**Point defects in crystals that contain nitrogen, maximum shift of a host atom, defect formation energy and outward shift of the neighbours**

Below are maximum shift of a host atom, defect formation energy and outward shift of the neighbours of 9 point defects in crystals that contain nitrogen, calculated with SevenNet-0 using SevenNet.

\begin{tabular}{lrrrrr}
\hline
crystal & crystal structure & defect & max. shift of a host atom (Å) & defect formation energy (eV) & mean outward shift of neighbours (Å) \\
\hline
LiSiNO & Pca2\_1 & Li-on-Si antisite, cell of 32 atoms & 0.32 & 7.9 & 0.211 \\
AlBN2 & P-4m2 & B vacancy, cell of 63 atoms & 0.49 & 6.0 & 0.483 \\
ZrTiN2 & R-3m & Ti vacancy, cell of 27 atoms & 0.15 & 3.4 & 0.148 \\
Fe3N & P6\_322 & Fe-on-N antisite, cell of 24 atoms & 0.28 & 3.3 & 0.235 \\
H4NF & P6\_3mc & H vacancy (site 1 of 2), cell of 35 atoms & 0.56 & 3.0 & 0.563 \\
HfNb2CN2 & P-3m1 & Hf vacancy, cell of 23 atoms & 0.11 & 2.8 & 0.106 \\
ZrHf3Nb2N6 & P3m1 & Nb vacancy (site 1 of 2), cell of 35 atoms & 0.08 & 0.8 & 0.026 \\
ScGaIn2N4 & P3m1 & In-on-Ga antisite, cell of 32 atoms & 0.15 & 0.6 & 0.133 \\
ZrNbCN & R3m & N-on-C antisite, cell of 28 atoms & 0.06 & -1.2 & 0.036 \\
\hline
\end{tabular}

A larger outward shift of the neighbours usually goes with a larger maximum shift of a host atom. Compare the Fe-on-N antisite in Fe3N and the Li-on-Si antisite in LiSiNO: the outward shift of the neighbours of the Fe-on-N antisite in Fe3N is larger (0.235 Å against 0.211 Å), while its maximum shift of a host atom is smaller (0.28 Å against 0.32 Å). The 3 crystals that contain niobium have a mean maximum shift of a host atom of 0.08 Å, the others 0.33 Å.

Only neutral defects are considered, and their energies assume atoms are exchanged with the pure elements.